**Crystals of space group Pm-3m that contain sulfur compared by band gap, density and mean nearest-neighbour distance**

Each of the 10 crystals of space group Pm-3m that contain sulfur in the table has its band gap, density and mean nearest-neighbour distance listed, as calculated with r2SCAN in VASP 6.6.1.

<table>
<tr><th>crystal</th><th>band gap (eV)</th><th>density (g/cm³)</th><th>mean nearest-neighbour distance (Å)</th></tr>
<tr><td>Zn3PbS4</td><td>0.000</td><td>5.8</td><td>2.667</td></tr>
<tr><td>Mg4Se3S</td><td>2.575</td><td>3.9</td><td>2.700</td></tr>
<tr><td>Cd3HgS4</td><td>0.000</td><td>6.7</td><td>2.740</td></tr>
<tr><td>Cd3SnS4</td><td>0.000</td><td>5.7</td><td>2.769</td></tr>
<tr><td>ZnSn3S4</td><td>0.000</td><td>5.1</td><td>2.819</td></tr>
<tr><td>MgPb3S4</td><td>0.288</td><td>6.5</td><td>2.920</td></tr>
<tr><td>CdPb3S4</td><td>0.000</td><td>7.1</td><td>2.930</td></tr>
<tr><td>Ca4Se3S</td><td>2.600</td><td>3.5</td><td>2.942</td></tr>
<tr><td>Sr4Se3S</td><td>2.706</td><td>4.3</td><td>3.111</td></tr>
<tr><td>Ba3SnS4</td><td>1.202</td><td>4.3</td><td>3.162</td></tr>
</table>

There is a tendency for the density to be lower in crystals whose band gap is larger. Compare MgPb3S4 with ZnSn3S4. With 0.288 eV, MgPb3S4 has a larger band gap than ZnSn3S4 (0.000 eV), and still its density of 6.5 g/cm³ is higher than that of ZnSn3S4, which is 5.1 g/cm³. Replacing one element by its heavier group neighbours, as in Mg4Se3S 2.575 eV, Ca4Se3S 2.600 eV, Sr4Se3S 2.706 eV, increases the band gap each time.